Calculated maximum zone-centre phonon frequency without LO shift, effective hole mass and elastic constant C11 of crystals of space group P3m1 that contain sulfur

The table below lists the maximum zone-centre phonon frequency without LO shift, effective hole mass and elastic constant C11 of 9 crystals of space group P3m1 that contain sulfur, as calculated with PBE+D3(BJ) in VASP.

```
crystal     max. phonon at Γ, no LO shift (cm⁻¹)  hole mass (mₑ)  C11 (GPa)
Mo2SeS3                                   461.40            0.79      220.0
TiSnS4                                    372.41            0.75      136.4
ZrHfSn2S8                                 357.39            0.83      132.9
Zr2SeS3                                   336.68            0.29      130.0
HfSn3Se6S2                                315.10            0.54      113.5
Ga4Se3S                                   324.73            0.26       96.8
Al4TeSeS2                                 467.62            0.30       95.6
Al4TeSe2S                                 460.39            0.31       90.3
In4SeS3                                   281.07            0.23       70.8
```

On the whole, where the elastic constant C11 was higher, the effective hole mass was larger too. This tendency did not hold for Zr2SeS3 and Al4TeSe2S. Although Zr2SeS3 had the higher elastic constant C11 (130.0 GPa against 90.3 GPa), its effective hole mass of 0.29 mₑ was smaller than the 0.31 mₑ of Al4TeSe2S. For the 3 crystals in the table that contain tin, the effective hole mass averaged 0.71 mₑ. The remaining crystals averaged 0.36 mₑ.